The minimum direct gaps of 14 crystals that contain scandium were determined by LDA calculations in SIESTA and are presented below. All calculations were performed on structures previously relaxed at the PBE+D3(BJ) level. Unlike the other columns, the mean atomic mass is determined by the formula alone and not by the calculations.

```
crystal        structure  mean atomic mass (u)  minimum direct gap (eV)
ScPTe2S2              C2                  65.9                     0.27
ScAl2BN4            Amm2                  20.7                     0.78
ScB3N4              Imm2                  16.7                     0.95
ScAuSeS             Pmm2                  88.2                     0.79
ScSb3Te2Se4          R3m                  98.1                     0.15
ScB7N8                Cm                  14.5                     0.94
ScAuCl4             C2/m                  64.0                     1.07
Sc2BiSbTe2Se4         Cm                  99.2                     0.45
ScSb3Te3Se3           Cm                 103.0                     0.57
ScB5N6             P-62m                  15.3                     2.40
Sc2O3               Fdd2                  27.6                     2.81
KYScTaO6            P4mm                  45.0                     2.35
ScSb3Te4Se2          R3m                 107.9                     0.24
ScBi2SbTe6           R3m                 135.0                     0.48
```

The mean atomic mass generally runs counter to the minimum direct gap, being lower in crystals whose minimum direct gap is larger. A counterexample is given by Sc2O3 and ScB7N8. With a minimum direct gap of 2.81 eV, Sc2O3 exceeds ScB7N8 (0.94 eV) in this respect, but its mean atomic mass, 27.6 u, is higher than the 14.5 u found for ScB7N8. The minimum direct gap of ScAl2BN4 (0.78 eV) is close to that of ScAuSeS (0.79 eV), whereas their mean atomic mass values, 20.7 u and 88.2 u, are distinctly different.